Results for point defects in crystals that contain silicon: maximum shift of a host atom and defect formation energy

The table below lists the maximum shift of a host atom and defect formation energy of 16 point defects in crystals that contain silicon, calculated with PBE in VASP 6.6.1.

| crystal | crystal structure | defect | max. shift of a host atom (Å) | defect formation energy (eV) |
|---|---|---|---|---|
| Pt2Si3 | P6_3/mmc | Pt-on-Si antisite (4-fold site), cell of 30 atoms | 0.499 | 1.6 |
| Ta3Si4Ge2 | C2 | Ge-on-Ta antisite (10-fold site), cell of 27 atoms | 0.170 | 4.0 |
| Si3GeO8 | C2/m | Si vacancy (site 2 of 2), cell of 35 atoms | 0.156 | 13.7 |
| Si3Sn | Pmma | Sn vacancy, cell of 31 atoms | 0.525 | 1.0 |
| Si2GeC | P3m1 | Si-on-C antisite (site 2 of 2), cell of 32 atoms | 0.449 | −0.1 |
| Si3N4 | P6_3/m | Si vacancy, cell of 41 atoms | 0.184 | 11.4 |
| CoNiSi4 | P4/mmm | Ni vacancy, cell of 23 atoms | 0.194 | 2.5 |
| SnSiO4 | I4_1/amd | Si-on-Sn antisite, cell of 36 atoms | 0.429 | 0.0 |
| SiGe5N8 | I-4 | Ge vacancy (site 1 of 2), cell of 27 atoms | 0.146 | 7.6 |
| Si7Sn | P-4m2 | Sn-on-Si antisite (site 2 of 4), cell of 32 atoms | 0.165 | −0.1 |
| NaAlSi | Cmme | Na interstitial, −1% biaxial strain in the (110) plane, cell of 25 atoms | 0.411 | 1.2 |
| NbWSi4 | C2/m | Si vacancy (next to 2 Nb, 5 Si and 3 W), cell of 35 atoms | 0.116 | 3.0 |
| Si2GeN4 | P2_1/m | Si-on-Ge antisite, cell of 28 atoms | 0.090 | −2.4 |
| Si2SnC3 | P3m1 | C vacancy (site 4 of 6), cell of 35 atoms | 0.247 | 3.9 |
| SiO2 | P4_2/mnm | O interstitial, −3.6% biaxial strain in the (001) plane, cell of 25 atoms | 0.679 | 10.0 |
| Hf2SiSnO8 | Cmm2 | O vacancy (site 4 of 4), cell of 23 atoms | 0.443 | 3.8 |

The largest maximum shift of a host atom in the table belongs to the O interstitial in SiO2 (0.679 Å), the smallest to the Si-on-Ge antisite in Si2GeN4 (0.090 Å). The values in the table reveal no clear connection between maximum shift of a host atom and defect formation energy. Averaged over the 3 crystals that contain nitrogen, the maximum shift of a host atom is 0.140 Å. For the remaining crystals the mean is 0.345 Å. Each defect is neutral. Its energy is taken for atoms exchanged with the pure elements.